The table lists densities of states near the Fermi level for 16 crystals that contain nitrogen, calculated with HSE06 in the unnamed plane-wave code. Relaxation was done separately, with r2SCAN, ahead of these calculations. Unlike the other columns, the mean atomic mass needs no calculation: the formula fixes it.

```json
[
  {"crystal": "V3CN2", "structure": "Immm", "DOS within 0.2 eV of the Fermi level (states/eV per atom)": 0.54, "mean atomic mass (u)": 32},
  {"crystal": "Zr4BN3", "structure": "Pm-3m", "DOS within 0.2 eV of the Fermi level (states/eV per atom)": 0.27, "mean atomic mass (u)": 52},
  {"crystal": "Ta2WN3", "structure": "Amm2", "DOS within 0.2 eV of the Fermi level (states/eV per atom)": 0.30, "mean atomic mass (u)": 98},
  {"crystal": "Nb3MoN4", "structure": "Pmm2", "DOS within 0.2 eV of the Fermi level (states/eV per atom)": 0.17, "mean atomic mass (u)": 54},
  {"crystal": "In2PN", "structure": "R3m", "DOS within 0.2 eV of the Fermi level (states/eV per atom)": 0.07, "mean atomic mass (u)": 69},
  {"crystal": "ZrNbV2N4", "structure": "P4/mmm", "DOS within 0.2 eV of the Fermi level (states/eV per atom)": 0.30, "mean atomic mass (u)": 43},
  {"crystal": "Ti2GaN", "structure": "P6_3/mmc", "DOS within 0.2 eV of the Fermi level (states/eV per atom)": 0.32, "mean atomic mass (u)": 45},
  {"crystal": "NbN", "structure": "Cm", "DOS within 0.2 eV of the Fermi level (states/eV per atom)": 0.22, "mean atomic mass (u)": 53},
  {"crystal": "ZrHf2TiN2", "structure": "Amm2", "DOS within 0.2 eV of the Fermi level (states/eV per atom)": 0.35, "mean atomic mass (u)": 87},
  {"crystal": "Hf4BN3", "structure": "Pm-3m", "DOS within 0.2 eV of the Fermi level (states/eV per atom)": 0.24, "mean atomic mass (u)": 96},
  {"crystal": "AlGa3PN3", "structure": "P3m1", "DOS within 0.2 eV of the Fermi level (states/eV per atom)": 0.03, "mean atomic mass (u)": 39},
  {"crystal": "Ti4AlSiN2", "structure": "P-6m2", "DOS within 0.2 eV of the Fermi level (states/eV per atom)": 0.36, "mean atomic mass (u)": 34},
  {"crystal": "Y3TiN4", "structure": "Cmmm", "DOS within 0.2 eV of the Fermi level (states/eV per atom)": 0.17, "mean atomic mass (u)": 46},
  {"crystal": "ZrHf2VN4", "structure": "P3m1", "DOS within 0.2 eV of the Fermi level (states/eV per atom)": 0.33, "mean atomic mass (u)": 69},
  {"crystal": "TaNb4CN4", "structure": "P3m1", "DOS within 0.2 eV of the Fermi level (states/eV per atom)": 0.22, "mean atomic mass (u)": 62},
  {"crystal": "ZrNb2CN2", "structure": "Imm2", "DOS within 0.2 eV of the Fermi level (states/eV per atom)": 0.26, "mean atomic mass (u)": 53}
]
```

The density of states near the Fermi level and the mean atomic mass show no clear relation in this table.